Volume per atom and density across crystals that contain gold

The rows hold 9 crystals that contain gold. Their volume per atom and density are calculated values, obtained with PBE in VASP. Unlike the other values, mean atomic mass is taken directly from the formula.

```
crystal,structure,mean atomic mass (u),volume per atom (Å³),density (g/cm³)
Ca4Au,Im-3m,71,37.0,3.20
Ca4Au,I-43m,71,36.6,3.24
Rb3CuAu,P3m1,103,51.3,3.35
AuBr6,P6/mmm,97,39.3,4.08
HoAuF4,P2/m,73,20.9,5.79
HoAuCl4,F-43m,84,22.1,6.31
CuAu2Cl3,P-3m1,94,19.7,7.92
Au2W,Pn-3m,193,32.4,9.87
Cu2Au,antifluorite,108,17.4,10.33
```

- The highest density belongs to Cu2Au (10.33 g/cm³), and the lowest density to Ca4Au (Im-3m) (3.20 g/cm³).
- Where the density is higher, the volume per atom is mostly smaller.
- One exception is Rb3CuAu. Its density is higher than that of Ca4Au (Im-3m), 3.35 g/cm³ against 3.20 g/cm³. Yet its volume per atom is larger, 51.3 Å³ against 37.0 Å³.
- The density of Rb3CuAu exceeds that of Ca4Au (Im-3m), though Rb3CuAu has the larger volume per atom. Its atoms weigh 103 u on average, against 71 u. Since density is mean atomic mass divided by volume per atom, that is the whole reason.
- AuBr6 and Ca4Au (I-43m) are another exception. AuBr6 has the higher density, 4.08 g/cm³ against 3.24 g/cm³. Yet its volume per atom is larger, 39.3 Å³ against 36.6 Å³.
- AuBr6 is denser than Ca4Au (I-43m), although its volume per atom is larger. The reason is atomic mass: 97 u on average, against 71 u. Density is mean atomic mass over volume per atom, so this explains it fully.